We calculated the energy above the bulk and layer spacing for 9 sheets that contain selenium and collected the results in the table below. The method was MACE-MPA-0+D3(BJ), and the program was MACE.

| crystal | form | energy above the bulk (J/m²) | layer spacing (Å) |
|---|---|---|---|
| MoTeSe | 3 layers | 0.62 | 6.65 |
| ScSiSe3 | 4 layers | 0.36 | 6.66 |
| WMoSe4 | 2 layers | 0.50 | 6.52 |
| WTeSe | 4 layers | 0.69 | 6.57 |
| SnSe2 | 4 layers | 0.39 | 6.12 |
| BiSbTe2Se | 3 layers | 0.44 | 9.97 |
| MoSe2 | 2 layers | 0.51 | 6.52 |
| AlSe | 2 layers | 0.29 | 5.63 |
| ZrPtSe2S2 | 4 layers | 0.59 | 5.80 |

Of all the crystals, WTeSe had the highest energy above the bulk (0.69 J/m²), while AlSe had the lowest (0.29 J/m²). Sorting the crystals by energy above the bulk did not put the layer spacing in any clear order. The 3 crystals that contain tellurium had a mean energy above the bulk of 0.58 J/m². For the other crystals the mean was 0.44 J/m².